Computed refractive index and band gap for selected crystals that contain chlorine

For this exercise, the refractive index and band gap of 13 crystals that contain chlorine were calculated with r2SCAN+D3(BJ)-ATM, using the unnamed code, and collected in the table below.

```
crystal	long-wavelength refractive index	band gap (eV)
Au2BrCl (I4_1md)	2.3	2.06
ZnCl2 (R-3m)	1.8	5.03
K2BrClO6 (R3m)	1.6	4.78
CaCl2 (R-3m)	1.6	5.78
LaBr2Cl (Pm)	2.0	3.74
Li2ClF (P4/mmm)	1.6	7.30
Li4Cl3F (Pm-3m)	1.6	6.62
KClO3 (R3m)	1.6	5.47
MgCl2 (R-3m)	1.7	6.45
SbI3Cl8 (P-1)	2.0	1.43
SrCl2 (fluorite)	1.7	5.99
Li4ClF3 (Pm-3m)	1.5	8.58
AlCl3 (C2/m)	1.7	5.86
```

In this set, the band gap ranged from 1.43 eV for SbI3Cl8 to 8.58 eV for Li4ClF3. On the whole, the refractive index was lower where the band gap was larger. This did not hold for MgCl2 and K2BrClO6. Although the band gap was larger for MgCl2 (6.45 eV) than for K2BrClO6 (4.78 eV), the refractive index of MgCl2 (1.7) was higher than that of K2BrClO6 (1.6). The comparison of SrCl2 and KClO3 gave a further exception. For SrCl2 the band gap came out larger, at 5.99 eV against 5.47 eV, and the refractive index came out higher, at 1.7 against 1.6.